### Calculated maximum shift of a host atom, maximum atomic spin moment and defect formation energy of point defects in crystals that contain iodine

We calculated the maximum shift of a host atom, maximum atomic spin moment and defect formation energy of 7 point defects in crystals that contain iodine. The method was PBEsol, and the program was the unnamed code. The results are in the table.

| crystal | crystal structure | defect | max. shift of a host atom (Å) | max. spin moment of an atom (μB) | defect formation energy (eV) |
|---|---|---|---|---|---|
| ZrPI | – | Zr-on-I antisite, sheet, cell of 36 atoms | 0.94 | 0.27 | 4.6 |
| Cr5P4I4 | P3m1 | I-on-Cr antisite (site 3 of 3), cell of 26 atoms | 0.82 | 2.89 | 2.9 |
| Cs4ZrHfI12 | R-3m | I vacancy (next to 1 Zr), cell of 35 atoms | 0.42 | 0.39 | 2.4 |
| CaI2 | Pnnm | H interstitial, cell of 25 atoms | 0.41 | 0.41 | 2.0 |
| Cs3Rb3IBr2Cl3 | Cmm2 | Cl vacancy (next to 2 Br, 4 Cl, 4 Cs and 4 Rb), cell of 35 atoms | 0.08 | 0.02 | 4.4 |
| Cs3RbI2Br2 | R-3m | I vacancy, cell of 31 atoms | 0.04 | 0.02 | 3.7 |
| K3I2Cl | C2/m | I vacancy, +2.4% biaxial strain in the (11-20) plane, cell of 23 atoms | 0.04 | 0.02 | 3.7 |

Maximum shift of a host atom and maximum atomic spin moment tended to rise together. A larger maximum shift of a host atom usually came with a larger maximum atomic spin moment. The Zr-on-I antisite in ZrPI went against this. Its maximum shift of a host atom was larger than that of the H interstitial in CaI2 (0.94 Å against 0.41 Å). Yet its maximum atomic spin moment was smaller: 0.27 μB against 0.41 μB. Among the crystals that contain caesium, 3 in all, the maximum shift of a host atom averaged 0.18 Å. The remaining crystals averaged 0.55 Å. Neutral defects were used. Each energy counted atoms as exchanged with the pure elements.